### Calculated density and lattice parameter a for crystals with the bcc structure

This entry collects density and lattice parameter a of 16 crystals with the bcc structure. We calculated everything with revPBE, using VASP 6.6.1.

```
crystal  density (g/cm³)  a (Å)
Ir                 20.97   3.12
Re                 20.36   3.12
Pt                 20.11   3.18
W                  18.70   3.20
Hf                 13.06   3.57
Bi                 10.77   4.01
Pb                 10.55   4.03
Ag                  9.66   3.34
Lu                  9.46   3.95
Sb                  7.26   3.82
In                  6.63   3.86
As                  6.44   3.38
Ge                  6.11   3.40
P                   3.60   3.06
Ba                  3.37   5.13
C                   2.96   2.38
```

Of all crystals in the table, Ba has the largest lattice parameter a (5.13 Å) and C the smallest lattice parameter a (2.38 Å). We see no clear connection between lattice parameter a and density for these crystals. With lattice parameter a values of 3.12 Å and 3.06 Å, Re and P are almost level, yet their densities differ clearly (20.36 g/cm³ against 3.60 g/cm³).